The following table holds calculated volume per atom and density for 12 crystals of space group P6_3/mmc. We run all calculations with LDA in VASP.

| crystal | volume per atom (Å³) | density (g/cm³) |
|---|---|---|
| CsNa2 | 48.303 | 2.050 |
| K3Bi | 41.074 | 3.298 |
| K3Sb | 39.249 | 2.529 |
| K3P | 32.066 | 1.919 |
| SnClF | 29.845 | 3.212 |
| Na3Bi | 28.800 | 4.006 |
| MgTl3 | 25.418 | 10.411 |
| Tl3Ge | 25.190 | 11.302 |
| ThAl3 | 20.457 | 6.351 |
| CuSe | 18.864 | 6.273 |
| CdO | 14.816 | 7.196 |
| Zn2Ag | 14.165 | 9.325 |

For density, the values run between 1.919 g/cm³ for K3P and 11.302 g/cm³ for Tl3Ge. As a rule, where the volume per atom is larger, the density is lower. One departure is seen for MgTl3, whose volume per atom of 25.418 Å³ is larger than the 18.864 Å³ of CuSe, while its density of 10.411 g/cm³ is higher than the 6.273 g/cm³ of CuSe. With a mean atomic mass of 159.36 u against 71.26 u, MgTl3 packs more mass into each atom's volume than CuSe does. That is why it is denser even with the larger volume per atom.